The table below lists the densities of states at the Fermi level of 15 crystals that contain carbon, calculated with PBE in GPAW. Before these calculations, the structures had been relaxed with another method, PBEsol. The column with the mean atomic mass was not calculated in the simulations but taken from the formula of each crystal.

| crystal | structure | mean atomic mass (u) | DOS at the Fermi level (states/eV per atom) |
|---|---|---|---|
| Tl2CS | R-3m | 113.21 | 0.542 |
| GePbC | P3m1 | 97.28 | 0.369 |
| HfTaC2 | R-3m | 95.87 | 0.282 |
| TaNbC2 | P-6m2 | 74.47 | 0.440 |
| LuNbC2 | R-3m | 72.97 | 0.166 |
| WC2 | P6_222 | 69.29 | 0.323 |
| In2CS | R-3m | 68.43 | 0.245 |
| GeSnC | P3m1 | 67.78 | 0.309 |
| TiWCN | P-3m1 | 64.43 | 0.709 |
| TiTaC2 | R-3m | 63.21 | 0.297 |
| ScNbC2 | R-3m | 40.47 | 0.155 |
| SiGeC | P3m1 | 37.58 | 0.193 |
| NbSiC2 | P6_3mc | 36.25 | 0.414 |
| TiC | P6_3mc | 29.94 | 0.135 |
| VSiC2 | P6_3mc | 25.76 | 0.537 |

No clear connection between the density of states at the Fermi level and the mean atomic mass can be seen in this table. Tl2CS (density of states at the Fermi level 0.542 states/eV per atom, mean atomic mass 113.21 u) and VSiC2 (density of states at the Fermi level 0.537 states/eV per atom, mean atomic mass 25.76 u) show that two crystals with nearly equal density of states at the Fermi level can differ clearly in mean atomic mass. The density of states at the Fermi level ranges from 0.135 states/eV per atom for TiC to 0.709 states/eV per atom for TiWCN.